## Films with (001) faces compared by density of states near the Fermi level and work function

The table below lists the density of states near the Fermi level and work function of 13 films with (001) faces, all calculated with revPBE in GPAW. Structural relaxation was carried out earlier with PBEsol and not repeated for these calculations.

```
crystal       crystal structure                    film  DOS within 0.2 eV of the Fermi level (states/eV per atom)  work function (eV)
Al3B2N5(001)                  –  10 Å, B at the surface                                                       0.11               6.969
CoP(001)                   Pnma                  13.7 Å                                                       0.43               4.946
CoB(001)                   Pnma                   7.8 Å                                                       0.70               4.711
VO2(001)               P4_2/mnm                   7.0 Å                                                       0.44               4.537
FeB(001)                   Pnma                   4.0 Å                                                       0.38               4.473
TiC(001)              rock salt                   6.4 Å                                                       0.19               4.290
Cd2Au3(001)                C2/m                  14.2 Å                                                       0.25               4.163
Fe2As(001)               P4/nmm                   5.8 Å                                                       0.71               4.009
HfSi(001)                  Pnma                   7.8 Å                                                       0.77               3.919
In2Sn(001)                    –  7 Å, In at the surface                                                       0.48               3.884
Si3SnC6(001)                  –  8 Å, Sn at the surface                                                       0.20               3.798
TiSi2(001)                 Fddd                  12.7 Å                                                       0.56               3.554
Li4RhH4(001)               I4/m                   4.0 Å                                                       0.24               2.799
```

Across the table, the work function does not follow the density of states near the Fermi level in any clear way. Of the crystals in the table, 3 contain boron. Their work function averages 5.384 eV, against 3.990 eV for the others.